The electron affinity and minimum direct gap of selected films with (010) faces, as calculated

For 9 films with (010) faces, we report the electron affinity and minimum direct gap as obtained from calculations with PBEsol, run in VASP.

```
crystal           crystal structure    film  electron affinity (eV)  minimum direct gap (eV)
Bi3SbTe3Se3(010)                 Cm   8.5 Å                    4.10                     0.92
Al2InSb3(010)                  Imm2  13.3 Å                    4.20                     1.12
AlGaInN3(010)                    Cm   9.7 Å                    4.31                     1.34
Cd5Te4Se(010)                   R3m   6.8 Å                    3.84                     1.47
Ti2N2O(010)                      Cc  10.2 Å                    4.73                     1.68
ScAlCu2O4(010)                 C2/m   7.6 Å                    2.41                     1.98
SrCa4O5(010)                   C2/m   6.8 Å                    1.33                     2.25
NaHO(010)                    P2_1/m   6.7 Å                    1.44                     2.80
BaZnF4(010)                  Cmc2_1   7.3 Å                    2.74                     4.63
```

Of all entries, Ti2N2O(010) has the largest electron affinity, at 4.73 eV, while SrCa4O5(010) has the smallest electron affinity, at 1.33 eV. As a rule, though not without exceptions, the crystals whose electron affinity is larger are those whose minimum direct gap is smaller.

Set against Bi3SbTe3Se3(010), Ti2N2O(010) breaks the pattern: with 4.73 eV its electron affinity is larger than the 4.10 eV of Bi3SbTe3Se3(010), but with 1.68 eV its minimum direct gap is larger than the 0.92 eV of Bi3SbTe3Se3(010). Splitting the table into the 4 crystals that contain oxygen and all others gives mean electron affinities of 2.48 eV and 3.84 eV, respectively.